# Table of density and lattice parameter a for crystals of space group P3

Calculations with PET-OMat-S in UPET gave the density and lattice parameter a of 6 crystals of space group P3 shown in the table. Mean atomic mass is derived from the formula, not from the calculations.

| crystal | mean atomic mass (u) | density (g/cm³) | a (Å) |
|---|---|---|---|
| Ge7Sn5 | 91.8 | 5.26 | 7.5106 |
| Mg6TeSeS4 | 40.1 | 2.63 | 7.2393 |
| K2SnBiAsS6 | 61.2 | 3.65 | 6.8533 |
| ZrSi5SnC5 | 34.2 | 4.48 | 5.8101 |
| TaSi5SnC5 | 41.7 | 5.59 | 5.8093 |
| Si3GeO8 | 23.7 | 2.37 | 5.1189 |

The largest lattice parameter a in the table is that of Ge7Sn5 (7.5106 Å), the smallest that of Si3GeO8 (5.1189 Å). The data show a general tendency for mean atomic mass to increase as lattice parameter a increases. One exception: lattice parameter a is 7.2393 Å for Mg6TeSeS4 and 6.8533 Å for K2SnBiAsS6, while mean atomic mass is 40.1 u for Mg6TeSeS4 and 61.2 u for K2SnBiAsS6, so the mean atomic mass of Mg6TeSeS4 is lower despite its larger lattice parameter a. For the 3 entries that contain silicon, the mean lattice parameter a is 5.5794 Å. It is 7.2011 Å for all other entries.